Results for crystals that contain nickel: net spin moment per atom and band gap

For 6 crystals that contain nickel, the net spin moment per atom and band gap were calculated with HISS in the unnamed code and are given below. All calculations start from structures previously relaxed with r2SCAN. No calculation is involved in the mean atomic mass. It is fixed by the formula.

```
crystal	structure	mean atomic mass (u)	net moment per atom (μB)	band gap (eV)
FeCo4Ni4	I4/mmm	58.48	1.500	0.00
FeNiPt2	P4/mmm	126.17	1.426	0.00
NiAuF6	P3	46.21	0.208	0.00
NiAsO4	I4_1md	32.94	0.167	2.01
MnNiF6	R-3	28.45	0.625	4.43
Mg4NiO5	C2/m	23.59	0.200	6.44
```

FeCo4Ni4 marks the upper end of the net spin moment per atom range with 1.500 μB, and NiAsO4 the lower end with 0.167 μB. Across the table, mean atomic mass and net spin moment per atom largely rise together. FeNiPt2 and FeCo4Ni4 do not follow this: FeNiPt2 has the higher mean atomic mass (126.17 u against 58.48 u), but its net spin moment per atom is smaller (1.426 μB against 1.500 μB).